Volume per atom and longitudinal speed of sound: calculated values for crystals of space group C2/m

This table gives calculated values of the volume per atom and longitudinal speed of sound for 13 crystals of space group C2/m, obtained with PET-OMat-S in UPET.

| crystal | volume per atom (Å³) | longitudinal speed of sound (km/s) |
|---|---|---|
| TiNbMo2 | 16.46 | 5.39 |
| Fe2Co5 | 11.12 | 5.46 |
| Hf3Co4Ni2Si6 | 13.41 | 5.80 |
| Na2CoPbO4 | 12.52 | 5.00 |
| HfTi5W2C8 | 10.53 | 7.70 |
| Ti2W5 | 16.17 | 4.67 |
| TaV2WC4 | 10.00 | 7.01 |
| Al5Ni2 | 13.99 | 6.19 |
| CuAu4 | 16.80 | 3.04 |
| TaCu5 | 13.03 | 4.39 |
| ZrTa3C4 | 11.61 | 6.61 |
| V2Cd2O7 | 14.89 | 5.05 |
| Pd3Pt2 | 15.36 | 4.04 |

Crystals with a larger volume per atom tend to have a lower longitudinal speed of sound. Compare TiNbMo2 (volume per atom 16.46 Å³, longitudinal speed of sound 5.39 km/s) with TaCu5 (volume per atom 13.03 Å³, longitudinal speed of sound 4.39 km/s). The volume per atom is larger for TiNbMo2, but the longitudinal speed of sound is higher, contrary to the tendency. The volume per atom is largest for CuAu4 (16.80 Å³) and smallest for TaV2WC4 (10.00 Å³).